Surface energy, density of states near the Fermi level, band gap and work function of films with (100) faces that contain phosphorus

All surface energy, density of states near the Fermi level, band gap and work function values in the following table come from PBE calculations in GPAW 26.7.0. The table covers 11 films with (100) faces that contain phosphorus.

```
crystal,crystal structure,film,surface energy (J/m²),DOS within 0.2 eV of the Fermi level (states/eV per atom),band gap (eV),work function (eV)
Mo2AsP(100),Pmn2_1,8.3 Å,1.8,0.792,0.000,4.4
Ni2PI(100),Pmn2_1,7.0 Å,0.1,0.699,0.000,4.4
Co2ReWP2(100),Pmn2_1,3.8 Å,2.3,1.105,0.000,4.9
KMnP(100),P4/nmm,7.6 Å,0.7,0.649,0.000,3.0
MoP2(100),C2/m,14.9 Å,1.4,0.355,0.000,4.6
ZrCoP2(100),P4/nmm,7.2 Å,1.7,0.743,0.000,4.5
CoWP(100),Pnma,11.6 Å,2.8,0.787,0.000,4.9
WP(100),Pnma,8.6 Å,2.2,0.562,0.000,4.9
CoPtW2P2(100),Pmn2_1,5.9 Å,1.8,0.857,0.000,4.9
TaVP2(100),Imm2,9.7 Å,2.7,0.687,0.000,4.7
CrFeBP(100),Pmn2_1,3.4 Å,1.5,0.850,0.000,4.8
```

The surface energy ranges from 0.1 J/m² for Ni2PI(100) up to 2.8 J/m² for CoWP(100). A higher surface energy tends to come with a larger work function here, although the pattern is not strict. Compare TaVP2(100) with CoPtW2P2(100): with surface energy values of 2.7 J/m² and 1.8 J/m², the surface energy of TaVP2(100) is higher. Its work function, however, is smaller, at 4.7 eV against 4.9 eV. The 4 crystals that contain tungsten have a mean surface energy of 2.3 J/m². For the others the mean is 1.4 J/m².